Crystals that contain oxygen: band gaps

For this exercise we computed the band gaps of 13 crystals that contain oxygen with LAK, using VASP 6.6.1, and collected the results in the following table. The structures entering these calculations come from an earlier relaxation with PBE. Unlike the other columns, the mean atomic mass was not calculated but simply follows from the formula of each crystal.

```
crystal    structure  band gap (eV)  mean atomic mass (u)
TiWO5           Amm2           0.00                 44.53
Y2NiSiO6      P4/mmm           0.00                 36.06
HfTaGe2O8       C222           0.00                 52.72
Nb2CO          P-6m2           0.00                 53.46
Ta2O5           Cmmm           2.83                 63.13
LaTaPb2O6         R3           2.82                 83.03
SiO2          rutile           6.24                 20.03
TiSnPb2O6       I4/m           2.86                 67.70
HfTi2PbO6     P4/mmm           0.00                 57.74
BaCaTi2O6     P4/mmm           2.36                 36.91
NbBiO4         P-4m2           0.85                 60.98
Nb3WO8          Pmmm           0.00                 49.21
LaScAl2O6     P4/mmm           2.41                 33.38
```

If we split the table into the 3 crystals that contain niobium and the remaining ones, the mean band gap is 0.28 eV for the first group and 1.95 eV for the second. Knowing the band gap of a crystal here tells you little about its mean atomic mass, since the two show no clear connection.